We calculate the volume per atom, density and band gap of 13 crystals of four elements with LDA, using Quantum ESPRESSO, and collect the results in the table below.

```
crystal      structure  volume per atom (Å³)  density (g/cm³)  band gap (eV)
KLi4NbO5           P-1                 10.25            3.531          4.095
Cs2NaScF6        Fm-3m                 15.82            4.701          7.093
Cs2Ga2Br3F3        R3m                 23.96            4.865          2.645
HfSi4GeN8           Pm                 11.54            4.887          2.870
CaZrAl2O6       P4/mmm                  9.46            4.935          1.789
NaLaZr2O6        I-42m                 13.07            5.595          3.756
KAg2BN2         I4/mmm                 13.97            5.819          0.000
SiSnPbC           P3m1                 19.79            7.678          0.000
ReMoTe2C2         P2/m                 16.95            9.166          0.000
HfTiPb2O6         I4mm                 12.78            9.571          2.201
ZrHfNi2Sn2       P-4m2                 18.04            9.580          0.462
Ni2PdPtSi2        P3m1                 12.74           10.319          0.000
Hf4Al2CN         P-3m1                 15.48           10.648          0.000
```

Sort the table by band gap, and the density mostly decreases along it. HfTiPb2O6 and KAg2BN2 go against the tendency. The band gap of HfTiPb2O6 is larger (2.201 eV, compared with 0.000 eV), and still its density is higher: 9.571 g/cm³ compared with 5.819 g/cm³. The density is highest for Hf4Al2CN, at 10.648 g/cm³, and lowest for KLi4NbO5, at 3.531 g/cm³.